### Mean nearest-neighbour distance and density for crystals of space group R-3m: calculated values

Here we have 14 crystals of space group R-3m. Their mean nearest-neighbour distance and density were computed with PBE+D3(BJ), using VASP. The mean atomic mass column is not a result of the calculations but follows from the formula.

| crystal | mean atomic mass (u) | mean nearest-neighbour distance (Å) | density (g/cm³) |
|---|---|---|---|
| Ca3P2O8 | 24 | 1.72 | 3.464 |
| CaSi2 | 32 | 2.61 | 2.460 |
| ZrF | 55 | 2.28 | 5.522 |
| ZrCl | 63 | 2.62 | 4.743 |
| VSe2 | 70 | 2.47 | 6.018 |
| ZrBr | 86 | 2.76 | 5.789 |
| Mo4Te3 | 110 | 2.66 | 9.576 |
| Sb10Se3 | 112 | 2.90 | 6.552 |
| PdTe | 117 | 2.61 | 8.843 |
| Bi2Se2S | 122 | 2.88 | 7.425 |
| SnTe | 123 | 2.95 | 6.350 |
| Sb8Te9 | 125 | 3.02 | 6.623 |
| In2Bi2Te3 | 147 | 3.00 | 7.822 |
| GeBi2I2 | 149 | 3.06 | 7.375 |

The mean nearest-neighbour distance and the mean atomic mass move in the same direction for most of these crystals, with a larger mean nearest-neighbour distance generally meaning a higher mean atomic mass. The tendency does not hold for ZrBr and PdTe. The mean nearest-neighbour distance is 2.76 Å for ZrBr and 2.61 Å for PdTe, while the mean atomic mass is 86 u and 117 u respectively, so the mean atomic mass of ZrBr is lower. For the mean nearest-neighbour distance, the extremes are GeBi2I2 (3.06 Å) and Ca3P2O8 (1.72 Å). Here the mean nearest-neighbour distance increases step by step as one element moves down its group: ZrF 2.28 Å, ZrCl 2.62 Å, ZrBr 2.76 Å.